**Table of bulk modulus, minimum optical phonon frequency and shear modulus for crystals of space group Cm**

LAMMPS 22 Jul 2025 calculations with EAM gave the bulk modulus, minimum optical phonon frequency and shear modulus of the 9 crystals of space group Cm in the table. The mean atomic mass is not a calculated result but follows from the formula.

| crystal | mean atomic mass (u) | bulk modulus (GPa) | min. optical phonon at Γ (cm⁻¹) | shear modulus (GPa) |
|---|---|---|---|---|
| Ta2WMo2 | 147.53 | 247.3 | 91.14 | 103.8 |
| CoPd2Pt | 116.71 | 244.8 | 96.26 | 68.8 |
| Ni3Cu5 | 61.73 | 150.9 | 110.37 | 60.0 |
| CoNiPt2 | 126.95 | 222.3 | 79.42 | 57.9 |
| Fe2NiPdPt2 | 111.16 | 201.7 | 73.25 | 53.5 |
| Co3Ni3Pd4 | 77.86 | 159.2 | 78.61 | 44.7 |
| Co2CuAg | 72.32 | 139.7 | 98.49 | 39.7 |
| Cu3Ag2Pt | 100.24 | 132.2 | 64.26 | 38.8 |
| Zr2Ti3 | 65.21 | 100.5 | 68.06 | 30.2 |

Sorting by bulk modulus roughly sorts by shear modulus as well, with higher shear moduli mostly among crystals of higher bulk modulus. Not every pair fits. Although the bulk modulus of Fe2NiPdPt2 is higher than that of Ni3Cu5 (201.7 GPa, 150.9 GPa), its shear modulus, 53.5 GPa, is lower than the 60.0 GPa of Ni3Cu5. With almost equal bulk moduli, 247.3 GPa for Ta2WMo2 and 244.8 GPa for CoPd2Pt, the two crystals still differ clearly in shear modulus: 103.8 GPa against 68.8 GPa. The shear modulus is highest for Ta2WMo2 (103.8 GPa) and lowest for Zr2Ti3 (30.2 GPa).